Below you'll find the volume per atom and density of 17 crystals of space group P4/mmm. Everything was calculated in UPET 0.3.1 at the PET-OMAD-S level. Just to be clear, the mean atomic mass comes from the formula, not from the calculations.

| crystal | volume per atom (Å³) | mean atomic mass (u) | density (g/cm³) |
|---|---|---|---|
| ScTaC2 | 11.283 | 62.48 | 9.2 |
| Hf2TaNbC4 | 11.535 | 84.86 | 12.2 |
| Hf3TaC4 | 11.859 | 95.56 | 13.4 |
| CoMo | 12.553 | 77.44 | 10.2 |
| W2SiC | 12.908 | 101.94 | 13.1 |
| OsTcO6 | 12.961 | 47.90 | 6.2 |
| NiPt2Ru | 13.507 | 137.48 | 16.9 |
| ZnPd | 13.704 | 85.90 | 10.4 |
| ZrSnPb2O6 | 13.852 | 72.03 | 8.6 |
| Ag4BN2Cl | 15.407 | 63.22 | 6.8 |
| LiAs | 15.684 | 40.93 | 4.3 |
| Ti4Nb3Al9 | 15.964 | 44.56 | 4.6 |
| Zn2TeS | 19.527 | 72.60 | 6.2 |
| LiSc | 21.031 | 25.95 | 2.0 |
| YScAg2 | 21.186 | 87.40 | 6.9 |
| RbAgCl2 | 27.187 | 66.06 | 4.0 |
| K2HBr | 31.139 | 39.78 | 2.1 |

Density and volume per atom mostly pull in opposite directions in this table. It doesn't hold for NiPt2Ru compared with ScTaC2. Its density is higher (16.9 g/cm³ against 9.2 g/cm³), yet its volume per atom, at 13.507 Å³, is larger than that of ScTaC2, at 11.283 Å³. So NiPt2Ru has more volume per atom than ScTaC2 and is still denser. The reason is mass: on average its atoms weigh 137.48 u, against 62.48 u for ScTaC2. YScAg2 and LiAs don't follow it either: YScAg2 has the higher density, 6.9 g/cm³ to 4.3 g/cm³ for LiAs, but a volume per atom of 21.186 Å³, which is larger than the 15.684 Å³ of LiAs. The average atom in YScAg2 weighs 87.40 u, while in LiAs it weighs 40.93 u. Since density is mean atomic mass divided by volume per atom, YScAg2 ends up denser despite its larger volume per atom.